**Calculated minimum direct gap, elastic constant C12 and elastic constant C33: crystals of two elements**

The following 11 crystals of two elements are listed with their minimum direct gap, elastic constant C12 and elastic constant C33, as calculated in CP2K with rev-vdW-DF2.

```
crystal  structure  minimum direct gap (eV)  C12 (GPa)  C33 (GPa)
LiCl        I4/mmm                    5.557      11.25      11.87
InTe      P6_3/mmc                    0.162      15.56      30.20
HgCl        I4/mmm                    2.734      18.26      73.85
InSe      P6_3/mmc                    0.194      19.67      36.11
InS       P6_3/mmc                    0.547      24.02      38.64
Sb2S3         R-3m                    0.171      27.68      45.24
AlAs      wurtzite                    1.731      45.51     144.08
SnC3         P-4m2                    0.599      47.16     454.64
MoS2      P6_3/mmc                    1.663      56.63      53.01
BP        wurtzite                    2.824      56.65     451.16
NbN         I4_1md                    0.653     148.22     614.99
```

Crystals with a higher elastic constant C12 mostly have a higher elastic constant C33 as well. InS and HgCl depart from this. The elastic constant C12 of InS is higher (24.02 GPa against 18.26 GPa), but its elastic constant C33 is lower (38.64 GPa against 73.85 GPa).

MoS2 and AlAs form another exception: MoS2 has the higher elastic constant C12 (56.63 GPa against 45.51 GPa), yet its elastic constant C33 is lower (53.01 GPa against 144.08 GPa). Down one group, with the other element fixed, the elastic constant C33 decreases step by step: InS 38.64 GPa, InSe 36.11 GPa, InTe 30.20 GPa.